### Table of films that contain aluminium: minimum direct gap and ionisation energy

Calculated minimum direct gap and ionisation energy are given for 11 films that contain aluminium. The calculations were done with PBE in VASP. For the structures, an earlier relaxation with PBEsol was used.

| crystal | crystal structure | film | minimum direct gap (eV) | ionisation energy (eV) |
|---|---|---|---|---|
| LiAlO2(001) | P4_12_12 | 6.3 Å | 3.890 | 6.34 |
| AlH3(11-20) | R-3c | 11.0 Å | 2.474 | 6.58 |
| Al2BAs3(11-20) | P3m1 | 5.7 Å | 0.160 | 4.53 |
| Al2CS(11-20) | P3m1 | 3.4 Å | 2.182 | 5.26 |
| AlIn2SbP2(010) | Imm2 | 4.2 Å | 0.931 | 4.48 |
| Al2PN(11-20) | R3m | 10.3 Å | 0.805 | 4.88 |
| AlB2Sb2As(11-20) | P3m1 | 3.8 Å | 1.217 | 5.08 |
| AlBN2(11-20) | P3m1 | 4.3 Å | 1.938 | 4.91 |
| AlIn2Sb2P(010) | Imm2 | 4.4 Å | 0.603 | 4.52 |
| ScAlGaN3(110) | I4mm | 4.3 Å | 1.270 | 4.07 |
| GaAlAs2(11-20) | R3m | 4.0 Å | 1.853 | 5.40 |

A tendency is seen between ionisation energy and minimum direct gap. Where the ionisation energy is higher, the minimum direct gap is mostly larger too. One exception is Al2BAs3(11-20) compared with ScAlGaN3(110): Al2BAs3(11-20) has the higher ionisation energy of the two (4.53 eV against 4.07 eV), yet its minimum direct gap is smaller (0.160 eV against 1.270 eV). The ionisation energy ranges from 4.07 eV for ScAlGaN3(110) to 6.58 eV for AlH3(11-20).